### Comparing net spin moments per atom across crystals that contain boron

We calculated net spin moments per atom for 7 crystals that contain boron. The method was PW91 and the program was GPAW. The results are collected in the table below. Before these calculations, each structure had been relaxed with PBEsol. The mean atomic mass is not a calculated result. It follows directly from the formula of each crystal.

| crystal | structure | mean atomic mass (u) | net moment per atom (μB) |
|---|---|---|---|
| FeCoB | Fmmm | 41.86 | 0.90 |
| FeCoB2 | Amm2 | 34.10 | 0.17 |
| Fe2CoNiB4 | Pmm2 | 34.07 | 0.16 |
| FeNiB2 | Amm2 | 34.04 | 0.25 |
| Mn2AlB2 | Cmmm | 31.70 | 0.08 |
| MnMoB2O6 | R-3 | 26.85 | 0.70 |
| VMnB2O6 | R-3 | 22.35 | 0.60 |

Knowing the net spin moment per atom of a crystal here tells us little about its mean atomic mass. The two are not clearly related. For the net spin moment per atom, the two ends of the range are FeCoB and Mn2AlB2. FeCoB sits at the top with 0.90 μB, and Mn2AlB2 sits at the bottom with 0.08 μB.